### Computed density of states near the Fermi level, change in volume per atom and distance to the site's neighbours for a set of point defects in crystals that contain silicon

The following table reports calculated density of states near the Fermi level, change in volume per atom and distance to the site's neighbours for 16 point defects in crystals that contain silicon, obtained with HSE06 in the unnamed code.

```
crystal	crystal structure	defect	DOS within 0.4 eV of the Fermi level (states/eV per atom)	change in volume (%)	mean distance to neighbours (Å)
Pd2Si	P-62m	Ni-doped, cell of 27 atoms	0.18	-1.2	2.33
HfNi2Si2	I4/mmm	Al-doped, cell of 25 atoms	0.29	1.4	2.41
AlCo2Si2	P-3m1	Sn-doped, cell of 45 atoms	0.23	1.5	2.43
Ni2Si3	P6_3/mmc	Al-doped, cell of 30 atoms	0.22	2.4	2.50
NiSi2	fluorite	Ta-doped, cell of 24 atoms	0.27	4.6	2.51
CuRh2Si	Heusler	Zn-doped, cell of 32 atoms	0.23	0.3	2.52
NiSi	P2_13	6.25% Sn	0.26	2.9	2.55
MnAl2Si	P6_3/mmc	Sn-doped, cell of 32 atoms	0.28	1.5	2.74
BaSi2	CdI2 type	11.1% Ta	0.30	-4.4	2.76
Zr5Si3	P6_3/mcm	Ta-doped, cell of 32 atoms	0.38	-0.9	2.77
Zr3Ti3SiGe2	P-62m	As-doped, cell of 54 atoms	0.44	-0.2	2.80
YSi3	I4/mmm	12.5% Hf	0.31	-1.6	2.91
Nb3Si	Pm-3n	Sb-doped, cell of 32 atoms	0.84	1.5	2.93
ZrCo2Si2	I4/mmm	Na-doped, cell of 25 atoms	0.28	1.0	2.96
Y5Si3	P6_3/mcm	Sn-doped, cell of 32 atoms	0.44	1.3	3.26
SrPt2Si	P6_222	Ca-doped, cell of 36 atoms	0.30	-0.5	3.50
```

The density of states near the Fermi level ranges from 0.18 states/eV per atom for Ni-doped Pd2Si to 0.84 states/eV per atom for Sb-doped Nb3Si. The distance to the site's neighbours and the density of states near the Fermi level are positively correlated: where the distance to the site's neighbours is larger, the density of states near the Fermi level is usually higher too.

This trend is not without exceptions. Zn-doped CuRh2Si has a larger distance to the site's neighbours than Al-doped HfNi2Si2 (2.52 Å against 2.41 Å), yet its density of states near the Fermi level is lower (0.23 states/eV per atom against 0.29 states/eV per atom). Na-doped ZrCo2Si2 and Ta-doped Zr5Si3 provide another counterexample, since Na-doped ZrCo2Si2 combines the larger distance to the site's neighbours of the two (2.96 Å vs. 2.77 Å) with a density of states near the Fermi level that is lower than that of Ta-doped Zr5Si3 (0.28 states/eV per atom vs. 0.38 states/eV per atom).